Young's modulus and lattice parameter a of crystals with the spinel structure

This table holds calculated Young's modulus and lattice parameter a for 12 crystals with the spinel structure. The method is PBE, the unnamed program.

```
crystal  Young's modulus (GPa)    a (Å)
AlCo2O4                  199.3   8.2514
MgGa2O4                  196.4   8.4497
MgCo2O4                  193.7   8.1654
Sc2ZnO4                  191.8   8.8010
Mg2SnO4                  173.2   8.6721
Ga2CdO4                  145.9   8.7318
Zn2SnO4                  127.8   8.7562
AlNi2O4                  127.5   8.1675
In2CdO4                  119.5   9.3161
Cd2SnO4                   97.5   9.3083
Al2CdS4                   88.9  10.3669
Cr2CdS4                   84.9  10.3108
```

Crystals with a larger lattice parameter a mostly have a lower Young's modulus. Sc2ZnO4 and AlNi2O4 run against this: Sc2ZnO4 has the larger lattice parameter a (8.8010 Å against 8.1675 Å), yet its Young's modulus is higher (191.8 GPa against 127.5 GPa). The 5 crystals that contain cadmium have a mean Young's modulus of 107.3 GPa, the others one of 172.8 GPa. The highest Young's modulus in the table belongs to AlCo2O4, 199.3 GPa, the lowest to Cr2CdS4, 84.9 GPa.